The table lists the change in volume per atom, density of states near the Fermi level and distance to the site's neighbours of 9 point defects in crystals that contain gallium, calculated with PBEsol in VASP.

```
crystal     crystal structure                                                               defect  change in volume (%)  DOS within 0.4 eV of the Fermi level (states/eV per atom)  mean distance to neighbours (Å)
AlGaAsN                    Pm                                                              12.5% S                  -0.3                                                       0.08                            2.418
GaFe3                P6_3/mmc                                           Al-doped, cell of 24 atoms                   0.1                                                       0.79                            2.557
MgGa3Ni4                 R-3m                                           In-doped, cell of 32 atoms                   1.7                                                       0.48                            2.576
Ga2SbAs                   R3m                                           Te-doped, cell of 28 atoms                   1.2                                                       0.13                            2.709
Nb3Ga2                 P4/mbm                                           Sc-doped, cell of 30 atoms                   0.8                                                       0.49                            2.711
Ga5Sb4As                  R3m                                                               25% Te                   3.4                                                       0.27                            2.716
AlGaAu                  I-4m2  Li-doped, +4.5% biaxial strain in the (001) plane, cell of 24 atoms                  -0.2                                                       0.33                            2.869
Hf2GaSb3                P-4m2                                                              12.5% W                  -1.6                                                       0.34                            2.889
Al2GaInSb4               P222                                                               25% Cd                  -0.4                                                       0.36                            3.002
```

At 0.79 states/eV per atom, the density of states near the Fermi level of Al-doped GaFe3 is the highest. At 0.08 states/eV per atom, that of AlGaAsN with 12.5% S is the lowest. The density of states near the Fermi level gives no clear guide to the distance to the site's neighbours here. For the 3 crystals that contain arsenic, the mean density of states near the Fermi level is 0.16 states/eV per atom. For the rest it is 0.47 states/eV per atom.